## Crystals that contain barium: calculated volume per atom and density

For 15 crystals that contain barium, the table gives the volume per atom and density. These values come from calculations with RPBE, carried out in VASP. The mean atomic mass is not a calculated result. It follows directly from the formula.

| crystal | volume per atom (Å³) | mean atomic mass (u) | density (g/cm³) |
|---|---|---|---|
| BaTe (rock salt) | 46.44 | 132.5 | 4.7 |
| BaSn2 (P-3m1) | 38.17 | 124.9 | 5.4 |
| BaSn5 (P6/mmm) | 32.22 | 121.8 | 6.3 |
| Rb3Ba (I4/mmm) | 91.85 | 98.4 | 1.8 |
| BaS (rock salt) | 34.95 | 84.7 | 4.0 |
| BaZn2As2 (I4/mmm) | 24.66 | 83.6 | 5.6 |
| BaO (rock salt) | 22.90 | 76.7 | 5.6 |
| Ba2IrO4 (I4/mmm) | 16.39 | 75.8 | 7.7 |
| BaF2 (fluorite) | 21.76 | 58.4 | 4.5 |
| BaMoO3 (cubic perovskite) | 13.82 | 56.3 | 6.8 |
| BaZrO3 (cubic perovskite) | 15.56 | 55.3 | 5.9 |
| BaZrB3 (cubic perovskite) | 21.01 | 52.2 | 4.1 |
| BaTiO3 (P4mm) | 14.25 | 46.6 | 5.4 |
| BaTiO3 (cubic perovskite) | 13.46 | 46.6 | 5.8 |
| BaLiF3 (cubic perovskite) | 14.06 | 40.3 | 4.8 |

The volume per atom spans from 13.46 Å³ for BaTiO3 (cubic perovskite) up to 91.85 Å³ for Rb3Ba. The volume per atom and the mean atomic mass tend to move together. A larger volume per atom usually comes with a higher mean atomic mass, but not in every case. The tendency does not always hold. For Rb3Ba the volume per atom is 91.85 Å³, for BaSn2 it is 38.17 Å³. The mean atomic mass of Rb3Ba is 98.4 u, which is lower than the 124.9 u of BaSn2. Grouping by whether they contain oxygen, we find a mean volume per atom of 16.06 Å³ for the 6 that do and 36.12 Å³ for those that do not.